### Calculated net spin moments per atom of crystals of space group P-6m2

The calculations cover 8 crystals of space group P-6m2. They were run with r2SCAN in the unnamed code. The table collects the resulting net spin moments per atom. The crystal structures were relaxed beforehand with PBE. Mean atomic mass needs no calculation of the crystal. The formula fixes it.

| crystal | mean atomic mass (u) | net moment per atom (μB) |
|---|---|---|
| Fe7Ge4 | 61.9 | 1.48 |
| NiCu2Se3 | 70.4 | 0.19 |
| Co3Cu5 | 61.8 | 0.71 |
| Sc2Ni2N3Cl3 | 35.6 | 0.32 |
| FeCu2Se3 | 70.0 | 0.56 |
| NiCu2Te3 | 94.8 | 0.13 |
| Fe7Sn4 | 78.7 | 1.57 |
| NiCu2S3 | 47.0 | 0.18 |

The range of the net spin moment per atom runs from 0.13 μB for NiCu2Te3 to 1.57 μB for Fe7Sn4. In this table, knowing the net spin moment per atom of a crystal tells us little about its mean atomic mass.

Down one group, in the series NiCu2S3 0.18 μB, NiCu2Se3 0.19 μB, NiCu2Te3 0.13 μB, the net spin moment per atom does not follow a single direction. Consider the 3 crystals that contain iron. Their net spin moment per atom averages 1.20 μB. For all other crystals, the average is 0.31 μB.